This table contains calculated values of elastic constant C12 and formation energy for 16 crystals that contain tungsten. All calculations were done in the unnamed code using r2SCAN.

```json
[
  {"crystal": "Nb5Cr4W (P4/mmm)", "C12 (GPa)": 144.92, "formation energy (eV/atom)": 0.1528},
  {"crystal": "TaVWC2 (R3m)", "C12 (GPa)": 146.90, "formation energy (eV/atom)": -0.4490},
  {"crystal": "TaCuW2 (P4mm)", "C12 (GPa)": 198.12, "formation energy (eV/atom)": 0.1561},
  {"crystal": "WB (I4_1/amd)", "C12 (GPa)": 236.86, "formation energy (eV/atom)": -0.3790},
  {"crystal": "Nb2W2C3 (I4/mmm)", "C12 (GPa)": 140.86, "formation energy (eV/atom)": -0.2345},
  {"crystal": "TaWMoN3 (P3m1)", "C12 (GPa)": 180.58, "formation energy (eV/atom)": -0.6128},
  {"crystal": "Nb2WCN2 (P3m1)", "C12 (GPa)": 231.03, "formation energy (eV/atom)": -0.8924},
  {"crystal": "Nb5WMo4 (P4/mmm)", "C12 (GPa)": 151.82, "formation energy (eV/atom)": -0.1150},
  {"crystal": "AlNi2W (Heusler)", "C12 (GPa)": 217.96, "formation energy (eV/atom)": -0.1390},
  {"crystal": "TiAl6W (P4/mmm)", "C12 (GPa)": 118.02, "formation energy (eV/atom)": -0.3216},
  {"crystal": "TaNbRuW (F-43m)", "C12 (GPa)": 153.12, "formation energy (eV/atom)": -0.1272},
  {"crystal": "Ta2VWC2 (P3m1)", "C12 (GPa)": 165.35, "formation energy (eV/atom)": -0.5216},
  {"crystal": "Hf3Al2WC2 (P3m1)", "C12 (GPa)": 77.02, "formation energy (eV/atom)": -0.6117},
  {"crystal": "RuWSi (half-Heusler)", "C12 (GPa)": 198.84, "formation energy (eV/atom)": -0.2046},
  {"crystal": "WAs2 (I4/mmm)", "C12 (GPa)": 73.16, "formation energy (eV/atom)": 0.2650},
  {"crystal": "WSi2 (P6_222)", "C12 (GPa)": 82.57, "formation energy (eV/atom)": -0.2401}
]
```

Comparing the elastic constant C12 with the formation energy for these crystals gives no clear relation.